Table of energy above the bulk and minimum direct gap for single layers

We use GPAW 26.7.0 to calculate, with r2SCAN+D3(BJ), the energy above the bulk and minimum direct gap of 7 single layers. The table collects the results.

```
crystal  energy above the bulk (J/m²)  minimum direct gap (eV)
AlHO2                            1.00                     5.06
GaInSe2                          0.26                     2.14
GaInTe2                          0.24                     1.81
SiP2                             0.32                     1.71
In2SbI                           0.21                     1.19
GaInS2                           0.26                     2.56
MgSn3O4                          0.41                     3.09
```

Where the energy above the bulk is higher, the minimum direct gap tends to be larger too. Compare SiP2 and GaInSe2. The energy above the bulk of SiP2 is higher, 0.32 J/m² against 0.26 J/m², but its minimum direct gap is smaller: 1.71 eV against 2.14 eV.

Of all entries, AlHO2 shows the highest energy above the bulk (1.00 J/m²), while In2SbI shows the lowest energy above the bulk (0.21 J/m²). The mean energy above the bulk comes to 0.24 J/m² for the 4 crystals that contain indium, against 0.58 J/m² for the rest.